### Worked example: formation energy, minimum optical phonon frequency and maximum zone-centre phonon frequency without LO shift of crystals of space group Cmmm that contain selenium

For 10 crystals of space group Cmmm that contain selenium, the formation energy, minimum optical phonon frequency and maximum zone-centre phonon frequency without LO shift are given in the following table. The values were obtained from calculations with PET-OMat-S in UPET 0.3.1.

| crystal | formation energy (eV/atom) | min. optical phonon at Γ (cm⁻¹) | max. phonon at Γ, no LO shift (cm⁻¹) |
|---|---|---|---|
| HfTiSe4 | -1.0584 | -55 | 285.52 |
| Mg3PbSe2S2 | -1.0415 | -53 | 277.79 |
| TaVSe4 | -0.5893 | 18 | 277.48 |
| TaFeSe4 | -0.3593 | 12 | 257.53 |
| TiSnSe4 | -0.5458 | -58 | 246.02 |
| V2Se5 | -0.2711 | -92 | 242.31 |
| ZrSnSe4 | -0.6753 | -46 | 221.67 |
| Ge4SeS3 | -0.1988 | -130 | 207.95 |
| Ge3PbSe8 | 0.0883 | -96 | 192.01 |
| Pb4TeSeS2 | -0.4794 | -66 | 184.30 |

In general, the maximum zone-centre phonon frequency without LO shift tends to be lower where the formation energy is higher. This is a tendency, not a strict rule. Not all crystals follow the trend, as TaFeSe4 and ZrSnSe4 show. The formation energy is higher for TaFeSe4 (-0.3593 eV/atom versus -0.6753 eV/atom), but the maximum zone-centre phonon frequency without LO shift of TaFeSe4, 257.53 cm⁻¹, is higher than that of ZrSnSe4, 221.67 cm⁻¹. A second case of this kind is given by V2Se5 and Pb4TeSeS2. The formation energy is -0.2711 eV/atom for V2Se5 and -0.4794 eV/atom for Pb4TeSeS2, so it is higher for V2Se5. The maximum zone-centre phonon frequency without LO shift, however, is 242.31 cm⁻¹ for V2Se5 and 184.30 cm⁻¹ for Pb4TeSeS2, which means that it is higher for V2Se5. A negative entry in this phonon table should be read as an imaginary frequency. When an imaginary frequency is found, the structure is taken to be unstable in this form.